## Computed volume per atom, Debye temperature and elastic constant C44 for crystals of space group P-4m2

For 9 crystals of space group P-4m2, we calculated the volume per atom, Debye temperature and elastic constant C44 with r2SCAN, using VASP 6.6.1. The results are collected in the table below. Unlike the other columns, the mean atomic mass is fixed by the formula and was not calculated.

\begin{tabular}{lrrrr}
\hline
crystal & mean atomic mass (u) & volume per atom (Å³) & elastic Debye temperature (K) & C44 (GPa) \\
\hline
TlCuS2 & 83 & 22.3 & 226.65 & 30.0 \\
GaInBi2 & 151 & 35.3 & 165.07 & 24.3 \\
GaBP2 & 36 & 15.6 & 645.18 & 107.3 \\
In4Sb3P & 107 & 32.7 & 219.72 & 31.4 \\
SiGe3 & 61 & 22.1 & 418.43 & 71.1 \\
GaBSb2 & 81 & 23.2 & 339.07 & 59.9 \\
AlTlSb2 & 119 & 33.1 & 204.54 & 30.4 \\
GaBAs2 & 58 & 18.0 & 465.98 & 86.1 \\
GaBN2 & 27 & 8.4 & 946.41 & 212.6 \\
\hline
\end{tabular}

The Debye temperature ranges from 165.07 K for GaInBi2 to 946.41 K for GaBN2. Sorted by Debye temperature, the crystals appear in exactly the reverse order of that by mean atomic mass, without exception. The 4 crystals that contain boron have a mean Debye temperature of 599.16 K, the others one of 246.88 K.